# Computed electron affinity and ionisation energy for a set of films with (11-20) faces

The following table contains calculated electron affinity and ionisation energy for 12 films with (11-20) faces. All calculations used r2SCAN and were run in VASP 6.6.1.

\begin{tabular}{lrrrr}
\hline
crystal & crystal structure & film & electron affinity (eV) & ionisation energy (eV) \\
\hline
BaSrO2(11-20) & P-6m2 & 5.5 Å & 1.062 & 2.3 \\
Cs2O(11-20) & R-3m & 6.2 Å & 1.211 & 2.3 \\
CsCd4P3(11-20) & R-3m & 4.3 Å & 1.990 & 3.4 \\
SrZn2N2(11-20) & P-3m1 & 5.4 Å & 3.090 & 3.4 \\
NaTaN2(11-20) & R-3m & 9.3 Å & 2.094 & 3.9 \\
ScGaCu2O4(11-20) & P-3m1 & 7.7 Å & 3.119 & 4.4 \\
ScGaN2(11-20) & P3m1 & 5.0 Å & 2.695 & 4.5 \\
SiGe(11-20) & wurtzite & 7.8 Å, H-capped & 2.932 & 4.9 \\
Ga5Sb2As2P(11-20) & R3m & 8.2 Å & 3.928 & 5.1 \\
Al4PN3(11-20) & P3m1 & 4.9 Å & 3.376 & 5.2 \\
ZnPbS2(11-20) & R3m & 7.8 Å & 3.309 & 5.3 \\
Cd3Hg2Se2S3(11-20) & R3m & 4.3 Å & 3.938 & 5.9 \\
\hline
\end{tabular}

Crystals with a higher ionisation energy generally also have a larger electron affinity, although the trend is not without exceptions. A comparison of ScGaN2(11-20) and SrZn2N2(11-20) runs against this tendency. ScGaN2(11-20) has the higher ionisation energy of the two (4.5 eV against 3.4 eV), while its electron affinity (2.695 eV) is smaller than that of SrZn2N2(11-20) (3.090 eV).